The following table gives volume per atom and density of states near the Fermi level for 9 crystals that contain yttrium. The values were obtained with PBEsol, as implemented in VASP.

\begin{tabular}{lrr}
\hline
crystal & volume per atom (Å³) & DOS within 0.2 eV of the Fermi level (states/eV per atom) \\
\hline
KYIrO4 (I4mm) & 12.957 & 0.7 \\
YScTe2 (R-3m) & 26.282 & 0.7 \\
YAlPt2P (P4/nmm) & 17.513 & 0.7 \\
Y2AlRuO6 (P4/mmm) & 10.825 & 0.3 \\
YAlPd (P-62m) & 19.349 & 0.7 \\
Y2Cr2S3O3 (P-4m2) & 15.748 & 0.4 \\
YPt3B (Pm-3m) & 15.729 & 0.6 \\
LaY2 (P-6m2) & 32.371 & 1.8 \\
YGa3B3 (R3m) & 16.784 & 0.3 \\
\hline
\end{tabular}

In general, the volume per atom is larger where the density of states near the Fermi level is higher. KYIrO4 does not follow this tendency: its density of states near the Fermi level is higher than that of YGa3B3 (0.7 states/eV per atom compared with 0.3 states/eV per atom), yet its volume per atom is smaller (12.957 Å³ compared with 16.784 Å³). The largest volume per atom belongs to LaY2 (32.371 Å³). The smallest belongs to Y2AlRuO6 (10.825 Å³). Averaged over the 3 crystals that contain oxygen, the volume per atom is 13.177 Å³, compared with 21.338 Å³ for the rest.